# Calculated change in volume per atom and distance to the site's neighbours for point defects in crystals that contain copper

The values in the following table, the change in volume per atom and distance to the site's neighbours of 10 point defects in crystals that contain copper, were obtained from optB88-vdW calculations in SIESTA 5.4.2.

| crystal | crystal structure | defect | change in volume (%) | mean distance to neighbours (Å) |
|---|---|---|---|---|
| LiIn2Cu3 | P-3m1 | 5.56% Ag | 1.63 | 2.74 |
| CuS2 | Pa-3 | 12.5% Se | 2.80 | 2.25 |
| CaCu2O2 | I4_1/amd | 25% Co | 3.71 | 1.83 |
| CuAu7 | Fm-3m | 3.57% Ni | −1.33 | 2.86 |
| Sr2CuBr2O2 | I4/mmm | S-doped, cell of 35 atoms | −1.38 | 2.85 |
| AlInCu | Amm2 | 25% Hg | −1.23 | 3.09 |
| SrCu2O2 | I4_1/amd | 25% Cd | 14.47 | 2.29 |
| CuAg2Sn | P2_1/m | 6.25% Pb, −1.2% biaxial strain in the (001) plane | 2.99 | 3.08 |
| CuAu2Sn3 | P-3m1 | 16.7% Sb | 0.83 | 2.88 |
| NaLiCu2Se2 | P4mm | 12.5% Br | 13.56 | 3.16 |

Among these crystals, CaCu2O2 with 25% Co has the smallest distance to the site's neighbours, 1.83 Å, and NaLiCu2Se2 with 12.5% Br the largest, 3.16 Å. The change in volume per atom does not follow the distance to the site's neighbours in any clear way here. The mean distance to the site's neighbours is 2.32 Å for the 3 crystals that contain oxygen and 2.87 Å for those that do not.